Calculated degree of spin polarisation near the Fermi level and Fermi velocity of crystals that contain silver

The following table gathers 9 crystals that contain silver, together with their degree of spin polarisation near the Fermi level and Fermi velocity as calculated at the PBEsol level in FLEUR MaX-R8.1. Only the mean atomic mass stands apart here, as it is obtained from the formula and not from the calculations.

```
crystal  structure  degree of spin polarisation (%)  mean Fermi velocity (×10⁵ m/s)  mean atomic mass (u)
Ag2PtIr     P4/mmm                                4                            3.59                   151
GdAg     CsCl type                                5                            3.98                   133
TiCuAgW       P4mm                                4                            3.06                   101
CoCuAg2       P2/m                               67                            2.94                    85
CoAg          P3m1                               47                            4.79                    83
Co2AgRh       P3m1                               25                            3.78                    82
Ni2AgRh       P3m1                               66                            2.13                    82
CoCuAg        P3m1                               64                            3.68                    77
Co2CuAg       P2/m                               69                            2.99                    72
```

As a rule, though not without exceptions, the crystals whose degree of spin polarisation near the Fermi level is higher are those whose mean atomic mass is lower. You can see an exception in CoCuAg2 and Co2AgRh: CoCuAg2 has the higher degree of spin polarisation near the Fermi level of the two, 67 % compared with 25 %, and still its mean atomic mass (85 u) is higher than that of Co2AgRh (82 u). Averaged over the 5 crystals that contain cobalt, the degree of spin polarisation near the Fermi level comes to 54 %, compared with 20 % for the rest of the table.